For 12 crystals that contain oxygen, the band gaps given here were calculated with PBE, using GPAW 26.7.0. All structures used here were previously relaxed with LDA. Unlike the other columns, the mean atomic mass is obtained from the formula alone and not from the calculations.

\begin{tabular}{lrr}
\hline
crystal & band gap (eV) & mean atomic mass (u) \\
\hline
Sr2CaTi3O9 (Cmmm) & 1.974 & 34 \\
GeO2 (P4\_2/mnm) & 1.890 & 35 \\
ZrTiGe2O6 (I4mm) & 1.497 & 38 \\
MoGeO4 (Cmmm) & 0.000 & 39 \\
Sr2ZrTiO6 (Fm-3m) & 2.571 & 41 \\
TiIrRu2O8 (Cmm2) & 0.000 & 48 \\
SnO2 (P3\_121) & 1.587 & 50 \\
Lu2AlGaO6 (P-6m2) & 2.914 & 54 \\
BaCaHf2O6 (Pm) & 3.535 & 63 \\
Hf3SnO8 (P3m1) & 4.067 & 65 \\
In2O (Pn-3m) & 0.000 & 82 \\
Sr6SnPbO2 (P4/mmm) & 0.000 & 88 \\
\hline
\end{tabular}

For this set of crystals, knowing the band gap gives little indication of the mean atomic mass.

It should be kept in mind that calculations of this type say nothing about whether all of these crystals can be made. Some exist only on paper.